For 9 point defects in crystals that contain lithium we give the gap between filled and empty levels and change in volume per atom. All values were computed with PBE using VASP 6.6.1.

```
crystal     crystal structure                      defect  gap between filled and empty levels (eV)  change in volume (%)
Li2ZrTeO6                  R3                      25% Pb                                     0.000                  10.9
Ba2NaLiH6               Fm-3m  Cd-doped, cell of 40 atoms                                     0.000                   0.3
LiSnCl3                   R3c  Hg-doped, cell of 30 atoms                                     0.000                   9.7
NaLiNb2O6                  R3                      25% Ti                                     0.000                  -0.5
Li8HfO6                   R-3                     16.7% N                                     0.446                   2.9
LiScS2                   P3m1  As-doped, cell of 36 atoms                                     0.522                   0.0
K2LiAgS2                P-4m2  Rb-doped, cell of 24 atoms                                     1.397                   1.2
BaSrLiReO6              F-43m  Tc-doped, cell of 40 atoms                                     1.444                  -0.4
LiCl                 wurtzite  Br-doped, cell of 36 atoms                                     5.753                   1.2
```

In this table the change in volume per atom and the gap between filled and empty levels show no clear relation.